### Films that contain bismuth: density of states near the Fermi level and work function

The table lists the density of states near the Fermi level and work function of 8 films that contain bismuth, calculated with r2SCAN in the unnamed code. The crystal structures had been relaxed with PBEsol beforehand.

```json
[
  {"crystal": "Ni4BiAs3(100)", "crystal structure": "Imm2", "film": "3.7 Å", "DOS within 0.2 eV of the Fermi level (states/eV per atom)": 0.475, "work function (eV)": 4.6},
  {"crystal": "Ni3Sn2Bi2(110)", "crystal structure": "C2/m", "film": "11.6 Å", "DOS within 0.2 eV of the Fermi level (states/eV per atom)": 0.437, "work function (eV)": 4.4},
  {"crystal": "PtBi(11-20)", "crystal structure": "NiAs type", "film": "8.7 Å", "DOS within 0.2 eV of the Fermi level (states/eV per atom)": 0.475, "work function (eV)": 4.3},
  {"crystal": "PtBi2(001)", "crystal structure": "Pa-3", "film": "10.1 Å", "DOS within 0.2 eV of the Fermi level (states/eV per atom)": 0.404, "work function (eV)": 4.1},
  {"crystal": "SnBi(001)", "crystal structure": "Cmce", "film": "9.7 Å", "DOS within 0.2 eV of the Fermi level (states/eV per atom)": 0.505, "work function (eV)": 4.1},
  {"crystal": "CaMnBi2(100)", "crystal structure": "P4/nmm", "film": "4.5 Å", "DOS within 0.2 eV of the Fermi level (states/eV per atom)": 0.498, "work function (eV)": 3.8},
  {"crystal": "Ti3Nb3Bi2(10-10)", "crystal structure": "R32", "film": "10.8 Å", "DOS within 0.2 eV of the Fermi level (states/eV per atom)": 0.888, "work function (eV)": 3.7},
  {"crystal": "LaBi2(110)", "crystal structure": "Cmce", "film": "9.2 Å", "DOS within 0.2 eV of the Fermi level (states/eV per atom)": 0.785, "work function (eV)": 3.5}
]
```

Crystals with a higher density of states near the Fermi level mostly have a smaller work function. An exception: Ni4BiAs3(100), with a higher density of states near the Fermi level than PtBi2(001) (0.475 states/eV per atom against 0.404 states/eV per atom), has a work function of 4.6 eV, which is larger than the 4.1 eV of PtBi2(001). Highest value of work function: Ni4BiAs3(100), 4.6 eV. Lowest value: LaBi2(110), 3.5 eV.